Table of band gap and net spin moment per atom: crystals of space group P6_3mc that contain sulfur

Calculated with PBE in VASP 6.6.1: band gap and net spin moment per atom of 6 crystals of space group P6_3mc that contain sulfur. The mean atomic mass is not a calculated result. It follows from the formula.

| crystal | band gap (eV) | mean atomic mass (u) | net moment per atom (μB) |
|---|---|---|---|
| La4MnS6O | 1.18 | 68 | 0.4 |
| SrMnS3 | 0.00 | 48 | 0.6 |
| La4NiS6O | 0.67 | 69 | 0.2 |
| CaMnS3 | 0.00 | 38 | 0.6 |
| MnPbS3 | 0.00 | 72 | 0.6 |
| MnZn4S5 | 0.49 | 48 | 0.5 |

As a rule, where the net spin moment per atom is larger, the band gap is smaller. La4MnS6O and La4NiS6O go against this. La4MnS6O has the larger net spin moment per atom (0.4 μB against 0.2 μB), yet its band gap is larger: 1.18 eV against 0.67 eV.